The values in the table come from PBE calculations in VASP 6.6.1 and give the refractive index, effective electron mass and static permittivity of 6 crystals of space group P2_1/c.

```
crystal,long-wavelength refractive index,electron mass (mₑ),static relative permittivity
HfGeO4,2.18,0.406,27.9
ZrO2,2.29,1.652,21.8
SiGeO4,1.98,0.335,13.9
ZnSiN2,2.22,0.320,9.6
HfO2,2.19,1.451,18.7
ZnGeN2,2.44,0.172,10.6
```

On the whole, the static permittivity rises with the effective electron mass, with some exceptions. Compared with HfGeO4, ZrO2 has a larger effective electron mass, 1.652 mₑ against 0.406 mₑ, but a static permittivity that is lower, 21.8 against 27.9.